**Gap between filled and empty levels and outward shift of the neighbours in point defects in crystals that contain cadmium, calculated values**

This entry gives gap between filled and empty levels and outward shift of the neighbours for 7 point defects in crystals that contain cadmium. The values come from r2SCAN calculations in the unnamed plane-wave code.

| crystal | crystal structure | defect | gap between filled and empty levels (eV) | mean outward shift of neighbours (Å) |
|---|---|---|---|---|
| ZnCd2S3 | Imm2 | Cd-on-Zn antisite, cell of 30 atoms | 1.76 | 0.169 |
| MgCdSiSnO6 | R3 | Mg vacancy, cell of 69 atoms | 0.00 | 0.119 |
| Cd2SeS | P-4m2 | Se-on-Cd antisite, cell of 32 atoms | 1.05 | 0.037 |
| Zn5CdTe6 | Cm | Te vacancy (site 1 of 6), cell of 23 atoms | 1.55 | −0.027 |
| ZnCdTeSe | Cm | Cd-on-Te antisite (site 2 of 3), cell of 24 atoms | 0.00 | −0.063 |
| ZnCd3S4 | P-43m | S vacancy, cell of 31 atoms | 2.24 | −0.253 |
| Zn3Cd4SeS6 | R3m | S vacancy (site 6 of 6), cell of 41 atoms | 1.33 | −0.346 |

Crystals that contain sulfur number 4. On average their gap between filled and empty levels is 1.60 eV. For the remaining crystals it is 0.52 eV. In this table, outward shift of the neighbours and gap between filled and empty levels show no clear relation.